The following table gives calculated values of electron affinity, mean nearest-neighbour distance and minimum direct gap for 8 films that contain tin. All calculations used PBE and were run in Quantum ESPRESSO.

\begin{tabular}{lrrrrr}
\hline
crystal & crystal structure & film & electron affinity (eV) & mean nearest-neighbour distance (Å) & minimum direct gap (eV) \\
\hline
SnPb2Se2S(11-20) & P3m1 & 6.5 Å & 3.89 & 2.70 & 0.8 \\
Sn5Se3S2(11-20) & R-3m & 8.4 Å & 3.72 & 2.73 & 1.0 \\
Sn4PbTe5(110) & I4/mmm & 9.7 Å & 3.85 & 3.13 & 0.4 \\
SnS2(001) & Fd-3m & 7.9 Å & 5.06 & 2.54 & 0.9 \\
Cs2SnI6(111) & Fm-3m & 20.9 Å & 5.31 & 3.19 & 0.4 \\
SnTe(001) & rock salt & 9.6 Å & 3.88 & 3.10 & 0.3 \\
Ge3SnPb2(100) & I-4m2 & 4.5 Å & 4.02 & 2.73 & 0.4 \\
SnSiO4(110) & C222\_1 & 10.5 Å & 5.86 & 1.70 & 2.6 \\
\hline
\end{tabular}

The mean nearest-neighbour distance is largest for Cs2SnI6(111) and smallest for SnSiO4(110), at 3.19 Å and 1.70 Å respectively. In general, the larger the minimum direct gap, the smaller the mean nearest-neighbour distance, although the trend is not strict. An exception: Cs2SnI6(111) has a larger minimum direct gap than SnTe(001) (0.4 eV and 0.3 eV), but the mean nearest-neighbour distance of Cs2SnI6(111), 3.19 Å, is larger than that of SnTe(001), 3.10 Å.